**A table of crystals of three elements and their volume per atom and minimum direct gap**

We calculated the volume per atom and minimum direct gap of 12 crystals of three elements. The method was LDA, and the program was CP2K. The results fill the table below. No calculation went into the mean atomic mass. The formula determines it.

| crystal | structure | volume per atom (Å³) | minimum direct gap (eV) | mean atomic mass (u) |
|---|---|---|---|---|
| HgPbTe2 | P3m1 | 38.49 | 0.6 | 165.7 |
| Pb5Te4Se | R-3m | 31.00 | 0.5 | 162.5 |
| CdHg3O4 | Pm | 14.80 | 0.9 | 97.3 |
| ZnSn5O6 | P4mm | 16.59 | 1.0 | 62.9 |
| CdSnO3 | Pnma | 11.84 | 0.9 | 55.8 |
| YSbO4 | I4_1/amd | 14.17 | 2.4 | 45.8 |
| Ga3InO6 | Cm | 11.24 | 1.9 | 42.0 |
| BSbN2 | P-3m1 | 13.72 | 2.2 | 40.1 |
| Al3GaS6 | Cm | 18.14 | 1.6 | 34.3 |
| Al6AsP5 | Pmm2 | 20.37 | 1.3 | 32.6 |
| Mg5ZnS6 | R3 | 21.77 | 2.9 | 31.6 |
| Si4SnC5 | P3m1 | 11.06 | 2.4 | 29.1 |

As a rule, the mean atomic mass goes down as the minimum direct gap goes up. It is a tendency, not a law. The tendency does not hold for YSbO4 and Al6AsP5. With 2.4 eV against 1.3 eV, YSbO4 has the larger minimum direct gap, but with 45.8 u against 32.6 u, its mean atomic mass is higher. Mg5ZnS6 has the largest minimum direct gap in the table, at 2.9 eV. Pb5Te4Se has the smallest, at 0.5 eV.